I calculated the c-axis Drude plasma energy, mean nearest-neighbour distance and elastic constant C13 of 10 crystals of space group P4mm with PBEsol, using the unnamed plane-wave code, and the values are collected below. These calculations do not show whether all of these crystals can be made, and some of them exist only on paper.

```
crystal    c-axis Drude plasma energy (eV)  mean nearest-neighbour distance (Å)  C13 (GPa)
TiTaAlW                               2.88                                 2.74      125.8
NbAlCoCu                              3.09                                 2.50      141.1
TiTaAlMo                              3.25                                 2.73      121.2
Ti2CuRh                               3.46                                 2.57      137.1
TiCuAgW                               3.90                                 2.69      138.2
Al3NiCuRu                             4.72                                 2.52      135.2
Al3NiPtRh                             5.38                                 2.54      178.8
TaAlCoRh                              5.51                                 2.53      173.3
TaAlCoIr                              5.70                                 2.54      181.5
NiCu2Ag                               5.93                                 2.50      157.2
```

The elastic constant C13 ranges from 121.2 GPa for TiTaAlMo to 181.5 GPa for TaAlCoIr. Most crystals with a higher c-axis Drude plasma energy also have a higher elastic constant C13. This does not hold for Al3NiCuRu and NbAlCoCu. With 4.72 eV against 3.09 eV, Al3NiCuRu has the higher c-axis Drude plasma energy, yet its elastic constant C13 is lower: 135.2 GPa against 141.1 GPa. Taking the 4 crystals that contain titanium separately, I get a mean elastic constant C13 of 130.6 GPa. The other crystals average 161.2 GPa.